Calculations with LDA in SIESTA 5.4.2 give the ionisation energy, electron affinity and band gap of the 11 films that contain selenium listed here. The calculations start from structures that had already been relaxed with PBEsol.

<table>
<tr><th>crystal</th><th>crystal structure</th><th>film</th><th>ionisation energy (eV)</th><th>electron affinity (eV)</th><th>band gap (eV)</th></tr>
<tr><td>CdPb2SeS2(10-10)</td><td>P-3m1</td><td>3.6 Å</td><td>4.57</td><td>4.2</td><td>0.324</td></tr>
<tr><td>MgSe(10-10)</td><td>wurtzite</td><td>7.3 Å</td><td>6.53</td><td>3.8</td><td>2.768</td></tr>
<tr><td>Mg4TeSe3(010)</td><td>Cm</td><td>10.8 Å</td><td>6.21</td><td>3.6</td><td>2.568</td></tr>
<tr><td>Zn2SeS(010)</td><td>Cm</td><td>5.8 Å</td><td>6.12</td><td>3.3</td><td>2.800</td></tr>
<tr><td>Zn3BeSeS3(11-20)</td><td>R3m</td><td>7.5 Å</td><td>6.14</td><td>3.2</td><td>2.895</td></tr>
<tr><td>Pb5SeS4(010)</td><td>Immm</td><td>11.9 Å</td><td>4.66</td><td>3.6</td><td>1.060</td></tr>
<tr><td>TlCuSe2(110)</td><td>I-42d</td><td>8.3 Å</td><td>5.11</td><td>4.9</td><td>0.251</td></tr>
<tr><td>Zn2Cd3Se2S3(11-20)</td><td>R3m</td><td>8.1 Å</td><td>6.15</td><td>4.3</td><td>1.874</td></tr>
<tr><td>ZnCdSe2(010)</td><td>Cm</td><td>10.3 Å</td><td>5.88</td><td>4.2</td><td>1.664</td></tr>
<tr><td>Zn5Se2S3(11-20)</td><td>R3m</td><td>3.9 Å</td><td>6.14</td><td>2.8</td><td>3.298</td></tr>
<tr><td>InTlSe2(101)</td><td>I4/mcm</td><td>7.8 Å</td><td>5.05</td><td>3.8</td><td>1.277</td></tr>
</table>

The largest electron affinity in the table belongs to TlCuSe2(110) (4.9 eV), the smallest to Zn5Se2S3(11-20) (2.8 eV). Crystals with a larger band gap tend to have a smaller electron affinity. One counterexample is Zn2Cd3Se2S3(11-20), whose band gap of 1.874 eV is larger than that of Pb5SeS4(010) (1.060 eV), although its electron affinity, 4.3 eV, is larger than the 3.6 eV of Pb5SeS4(010). On average, the electron affinity is 4.2 eV for the 3 crystals that contain cadmium and 3.6 eV for the rest.